I ran r2SCAN calculations in VASP on 16 crystals of space group C2/c that contain nitrogen, and the table below collects their band gap and volume per atom. I took the mean atomic mass from the formula, not from the calculations.

| crystal | band gap (eV) | mean atomic mass (u) | volume per atom (Å³) |
|---|---|---|---|
| SrSe2C2N2 | 3.73 | 43 | 20.879 |
| SrC2S2N2 | 4.23 | 29 | 19.193 |
| YWN3 | 2.69 | 63 | 15.199 |
| Zn3Al2N4 | 1.56 | 34 | 13.817 |
| YSc2In2N5 | 1.94 | 48 | 12.618 |
| YSc2N3 | 0.43 | 37 | 12.566 |
| Hf2N2O | 2.52 | 80 | 12.369 |
| Sc3InN4 | 1.44 | 38 | 11.777 |
| Hf4CN3 | 0.00 | 96 | 11.729 |
| YAl2N3 | 2.06 | 31 | 10.882 |
| Mg3Al2N4 | 3.49 | 20 | 10.736 |
| TaNb3N4 | 0.00 | 64 | 10.654 |
| Ta3NbN4 | 0.00 | 86 | 10.651 |
| ZrTi2N3 | 0.00 | 38 | 10.451 |
| Ti3CN2 | 0.00 | 31 | 9.730 |
| VWN2 | 0.00 | 66 | 9.383 |

With volumes per atom of 10.736 Å³ and 10.651 Å³, Mg3Al2N4 and Ta3NbN4 are almost alike. Their band gaps, 3.49 eV and 0.00 eV, are not. On the whole, the band gap follows the volume per atom: a larger volume per atom mostly comes with a larger band gap.

I note an exception in Zn3Al2N4 and Mg3Al2N4. The volume per atom is 13.817 Å³ for Zn3Al2N4 and 10.736 Å³ for Mg3Al2N4, and the band gap is 1.56 eV and 3.49 eV, so the band gap of Zn3Al2N4 is smaller. YSc2N3 compared with YAl2N3 is a further case. Its volume per atom is larger (12.566 Å³ vs. 10.882 Å³), and its band gap is nevertheless smaller (0.43 eV vs. 2.06 eV).